**Lattice parameter a and density of crystals of space group F-43m that contain lead**

With PBE in the unnamed plane-wave code, the lattice parameter a and density were calculated for 6 crystals of space group F-43m that contain lead. The table collects the results.

| crystal | a (Å) | density (g/cm³) |
|---|---|---|
| Na2CdPb | 7.51 | 5.742 |
| LiTiPbH6 | 7.48 | 4.260 |
| BaSrHfPbO6 | 8.48 | 7.702 |
| CaNbFePbO6 | 7.99 | 6.396 |
| LaAgPbTeO6 | 8.38 | 7.636 |
| LaNbAlPbO6 | 7.90 | 7.560 |

Of all entries, BaSrHfPbO6 has the largest lattice parameter a (8.48 Å) and LiTiPbH6 the smallest (7.48 Å). Across the table, a larger lattice parameter a is mostly found in crystals whose density is higher. Not every pair follows this. LaNbAlPbO6 has a higher density than CaNbFePbO6, 7.560 g/cm³ against 6.396 g/cm³, yet its lattice parameter a is smaller: 7.90 Å against 7.99 Å.